# Computed ionisation energy, electron affinity and band gap of films with (110) faces

This table collects calculated values of ionisation energy, electron affinity and band gap for 11 films with (110) faces. The calculations used HSE06 as implemented in VASP. Before these calculations, the structures were relaxed with r2SCAN.

```
crystal       crystal structure    film  ionisation energy (eV)  electron affinity (eV)  band gap (eV)
ThSiO4(110)            I4_1/amd  12.6 Å                   8.100                    2.22            5.9
CsCl(110)             CsCl type   5.6 Å                   6.361                    0.98            5.4
NaH(110)              rock salt  10.2 Å                   4.875                    1.03            3.8
CuBr(110)           zinc blende  10.1 Å                   6.160                    3.64            2.5
YScInN3(110)               I4mm   9.4 Å                   4.239                    2.44            1.8
SrCaPCl(110)             P4/mmm   9.1 Å                   3.794                    2.15            1.6
SnSe(110)             rock salt  12.6 Å                   4.738                    3.74            1.0
AuO(110)                 P2_1/c  10.9 Å                   6.939                    6.42            0.5
ScNiSb(110)        half-Heusler   8.5 Å                   3.940                    3.44            0.5
ThPdSn(110)        half-Heusler   9.5 Å                   3.651                    3.20            0.4
ZnSnSb2(110)              I-42d   6.7 Å                   4.921                    4.65            0.3
```

Where the electron affinity is larger, the band gap is usually smaller. SnSe(110) and ThPdSn(110) form an exception. The electron affinity of SnSe(110) (3.74 eV) is larger than that of ThPdSn(110) (3.20 eV). Even so, the band gap of SnSe(110) (1.0 eV) is larger than that of ThPdSn(110) (0.4 eV).